Crystals of space group P3m1: minimum direct gap, shear modulus and elastic constant C44

The 14 crystals of space group P3m1 in the following table are characterised by their minimum direct gap, shear modulus and elastic constant C44, each value being the result of a calculation with PBEsol in the unnamed code.

```
crystal,minimum direct gap (eV),shear modulus (GPa),C44 (GPa)
In6AsP5,0.272,31,27
Mg3Te2Se,1.762,12,11
Al3AsP2,2.363,44,38
Zn3HgSeS3,0.792,27,23
Zn3TeS2,0.246,30,25
Si5SnC6,2.293,157,131
HfCdN2,1.115,62,26
Ga5InP6,0.843,47,38
TiZnN2,1.380,58,46
Zn2Hg2SeS3,0.190,22,19
Al2InSbP2,0.509,34,29
Zn3HgSe2S2,0.705,25,22
Zn3Te2Se,0.541,25,22
Mg6TeSeS4,1.159,16,13
```

Among these crystals the elastic constant C44 is highest for Si5SnC6, at 131 GPa, and lowest for Mg3Te2Se, at 11 GPa. The elastic constant C44 and the shear modulus tend to go together: where the elastic constant C44 is higher, the shear modulus is mostly higher as well. The tendency does not hold everywhere. Compared with HfCdN2, Al3AsP2 has the higher elastic constant C44 (38 GPa against 26 GPa) but a shear modulus that is lower, 44 GPa against 62 GPa. A mean elastic constant C44 of 18 GPa is found for the 6 crystals that contain selenium, and of 45 GPa for the rest.